Calculated mean nearest-neighbour distance, minimum optical phonon frequency and maximum zone-centre phonon frequency without LO shift of crystals of space group R3m

Calculations with LDA in the unnamed plane-wave code gave the mean nearest-neighbour distance, minimum optical phonon frequency and maximum zone-centre phonon frequency without LO shift shown here for 12 crystals of space group R3m.

| crystal | mean nearest-neighbour distance (Å) | min. optical phonon at Γ (cm⁻¹) | max. phonon at Γ, no LO shift (cm⁻¹) |
|---|---|---|---|
| InTe | 2.777 | 34.5 | 205.3 |
| In2SiS | 2.548 | 41.6 | 335.2 |
| ZnSnSe2 | 2.525 | 38.4 | 249.5 |
| AlGaBiAs | 2.514 | 40.7 | 348.4 |
| Zn2AsBr | 2.396 | 39.8 | 268.9 |
| Al2InBAs4 | 2.318 | 41.8 | 630.1 |
| ZrTaSiN | 2.294 | 127.0 | 553.6 |
| Lu3GaInN5 | 2.270 | 51.9 | 608.2 |
| BaSrZr2O6 | 2.182 | -153.3 | 842.3 |
| TiTa3C3 | 2.141 | 72.5 | 711.5 |
| MgSnN2 | 2.029 | 121.5 | 680.9 |
| MgSiN2 | 1.770 | 202.4 | 1061.0 |

A larger mean nearest-neighbour distance mostly goes with a lower maximum zone-centre phonon frequency without LO shift in this set. The tendency does not hold in every case. Compare BaSrZr2O6 and MgSnN2: the former has the larger mean nearest-neighbour distance (2.182 Å against 2.029 Å), but its maximum zone-centre phonon frequency without LO shift is higher (842.3 cm⁻¹ against 680.9 cm⁻¹).

Phonon frequencies below zero in this table are imaginary frequencies written as negative numbers. A structure with such frequencies is not stable in this form.